Worked example on crystals of two elements: net spin moments per atom

The values in the table were not taken from experiment but calculated with LAK in VASP: they gave the net spin moments per atom of 15 crystals of two elements. The calculations started from structures that had been relaxed with PBE. We obtained the mean atomic mass from the formula of each crystal, not from the calculations.

| crystal | mean atomic mass (u) | net moment per atom (μB) |
|---|---|---|
| CrN (I4/mmm) | 33.0 | 0.000 |
| NiO (R-3m) | 37.3 | 0.000 |
| GaRu3 (P6_3/mmc) | 93.2 | 0.709 |
| TbTe (rock salt) | 143.3 | 2.947 |
| Cu2Ru (antifluorite) | 76.1 | 0.680 |
| EuGa4 (I4/mmm) | 86.2 | 1.380 |
| MnS (Cmc2_1) | 43.5 | 0.000 |
| FeP (Pnma) | 43.4 | 0.000 |
| MnO2 (P4_2nm) | 29.0 | 0.000 |
| Ni7Pd (Fm-3m) | 64.7 | 0.759 |
| CrSb2 (Pnn2) | 98.5 | 0.000 |
| NiS (rock salt) | 45.4 | 0.000 |
| NiPt3 (Cu3Au type) | 161.0 | 0.557 |
| MnTe2 (Pa-3) | 103.4 | 1.170 |
| Ni3Cu (Cu3Au type) | 59.9 | 0.475 |

When the crystals were compared by net spin moment per atom and by mean atomic mass, a larger net spin moment per atom was mostly matched by a higher mean atomic mass. Comparing EuGa4 with NiPt3 gave a counterexample. The net spin moment per atom of EuGa4, 1.380 μB, was larger than that of NiPt3, 0.557 μB, whereas its mean atomic mass, 86.2 u, was lower than the 161.0 u found for NiPt3. The comparison of Ni7Pd and CrSb2 gave a further exception. For Ni7Pd the net spin moment per atom came out larger, at 0.759 μB against 0.000 μB, and the mean atomic mass came out lower, at 64.7 u against 98.5 u.